We calculated the band gaps of 14 crystals of three elements with r2SCAN, using VASP, and collected the results in the table below. All structures had been relaxed with HSE06+D3 before these calculations. Unlike the other columns, the mean atomic mass needs no calculation. The formula gives it.

```
crystal,structure,mean atomic mass (u),band gap (eV)
Mg2Al2Se5,P-3m1,55.3,1.9
SiBiTe3,R-3,124.0,1.1
H11C16N3,P-1,8.2,2.0
Bi2TeSe2,R-3m,140.7,1.1
AlIn3Se4,Cm,85.9,1.2
Sn4TeS7,P3m1,68.9,1.1
Bi2Te2S,R-3m,141.0,0.6
Bi2Te2Se,R-3m,150.4,0.5
Al2Cd2Se5,P-3m1,74.8,1.0
AsOF,Cc,36.6,4.7
Ca2Al2Se5,P-3m1,58.8,1.3
Bi2Se2S,R-3m,121.6,0.7
Zn2Al2Se5,P-3m1,64.4,0.8
InGeTe3,R-3,114.0,1.0
```

The largest band gap belongs to AsOF (4.7 eV), the smallest band gap to Bi2Te2Se (0.5 eV). Crystals with a larger band gap tend to have a lower mean atomic mass. SiBiTe3 and Zn2Al2Se5 go against this. SiBiTe3 has the larger band gap (1.1 eV against 0.8 eV), yet its mean atomic mass is higher (124.0 u against 64.4 u).